This table covers 10 crystals that contain tungsten and gives formation energy, electron mean free path at 300 K, mean nearest-neighbour distance and product of resistivity and mean free path for each. The values come from r2SCAN calculations run in the unnamed code.

| crystal | structure | formation energy (eV/atom) | electron mean free path at 300 K (nm) | mean nearest-neighbour distance (Å) | resistivity × mean free path (×10⁻¹⁶ Ω m²) |
|---|---|---|---|---|---|
| Ta2WCN2 | Pm | -0.77 | 22 | 2.08 | 31.949 |
| HfWSi | Ima2 | -0.44 | 5 | 2.60 | 23.289 |
| TiWSi4 | F222 | -0.40 | 10 | 2.50 | 22.053 |
| Al5W | R32 | -0.17 | 11 | 2.71 | 18.089 |
| NbW2CN2 | Cm | -0.63 | 7 | 2.17 | 12.552 |
| AlWMoC | P3m1 | -0.07 | 4 | 2.32 | 11.341 |
| WP | NiAs type | -0.35 | 5 | 2.46 | 10.403 |
| WMo | Fd-3m | 0.00 | 15 | 2.74 | 8.332 |
| Ta5W | Cmmm | -0.03 | 4 | 2.81 | 5.875 |
| Nb2W | I4/mmm | -0.03 | 6 | 2.79 | 5.845 |

Sort the rows by product of resistivity and mean free path, and the formation energy mostly falls. TiWSi4 breaks the tendency. With 22.053 ×10⁻¹⁶ Ω m², its product of resistivity and mean free path is larger than the 12.552 ×10⁻¹⁶ Ω m² of NbW2CN2. Its formation energy of -0.40 eV/atom is higher than the -0.63 eV/atom of NbW2CN2. Ta2WCN2 has the largest product of resistivity and mean free path in the table, 31.949 ×10⁻¹⁶ Ω m². Nb2W has the smallest product of resistivity and mean free path, 5.845 ×10⁻¹⁶ Ω m².